Calculations with PBEsol in GPAW gave the bulk modulus, elastic constant C11, elastic constant C44 and Fermi velocity for 15 crystals that contain copper, which are tabulated below.

```
crystal                bulk modulus (GPa)  C11 (GPa)  C44 (GPa)  mean Fermi velocity (×10⁵ m/s)
Ga2InCu (P4/mmm)                     69.3      93.14        1.0                            12.1
Al2CuAg (P-6m2)                     114.4     164.86       38.4                             8.4
Al3Cu (P-3m1)                        96.3     138.81       40.9                            10.1
LuYCu2 (Heusler)                     82.7     132.81       43.5                             5.3
CuAuSn2 (P-3m1)                      92.9     122.39       43.6                            11.4
YInCu2 (Heusler)                     98.5     143.44       51.4                             6.9
BeCuS2 (P-4m2)                       94.2     135.78       51.8                             3.1
SrCuO2 (P4/mmm)                     122.8     270.09       53.2                             6.7
ScCuSn (half-Heusler)                95.4     171.10       60.2                             3.9
AlCu2Pt (P-3m1)                     171.0     265.11       60.3                             6.1
Al2Cu (antifluorite)                103.4     170.17       65.3                            11.5
TiAlCuIr (F-43m)                    195.3     224.47      108.7                             2.8
Al2CuIr (Heusler)                   185.2     204.39      109.7                             8.1
Ni3Cu (Cu3Au type)                  213.9     283.87      134.0                             2.7
ZnNi2Cu (Heusler)                   187.5     212.16      136.7                             6.0
```

Of the crystals listed, Ni3Cu had the highest elastic constant C11 (283.87 GPa) and Ga2InCu the lowest (93.14 GPa). Crystals with a higher elastic constant C11 mostly showed a higher bulk modulus as well. The tendency did not hold for SrCuO2 compared with ZnNi2Cu: with a higher elastic constant C11 (270.09 GPa against 212.16 GPa), SrCuO2 had a lower bulk modulus, 122.8 GPa against 187.5 GPa.